This report covers 18 crystals of space group R3m that contain iodine. Their band gap and volume per atom were obtained from PBEsol calculations carried out in VASP and are given in the following table.

```
crystal     band gap (eV)  volume per atom (Å³)
CaZrPI               0.00                 24.49
K2WI3Br3             0.00                 34.28
Ni2AsI               0.00                 20.31
Hg2AsI               0.00                 33.42
Co3Sn2IN             0.00                 15.50
Au2IBr               0.00                 30.42
Cs2GeSnI6            0.22                 42.91
Cu2IBr               0.57                 24.10
LiInPI               0.62                 24.38
NaInPI               0.78                 27.01
K2SeI3Br3            0.86                 35.35
KSe3I                0.86                 36.48
Ag2IBr               0.89                 31.19
Cs2SeI3Br3           1.06                 37.71
BaSrPI               1.32                 36.25
LiTlIBr              1.80                 29.66
RbIO3                2.42                 17.86
KLiIBr               3.57                 30.22
```

The data do not show any evident connection between the band gap and the volume per atom. Of the crystals in the table, Cs2GeSnI6 has the largest volume per atom, at 42.91 Å³, and Co3Sn2IN the smallest, at 15.50 Å³. For the series Cu2IBr 24.10 Å³, Ag2IBr 31.19 Å³, Au2IBr 30.42 Å³, which changes one element down a group, the volume per atom shows no steady trend.

Band gaps calculated with PBEsol are usually smaller than measured ones.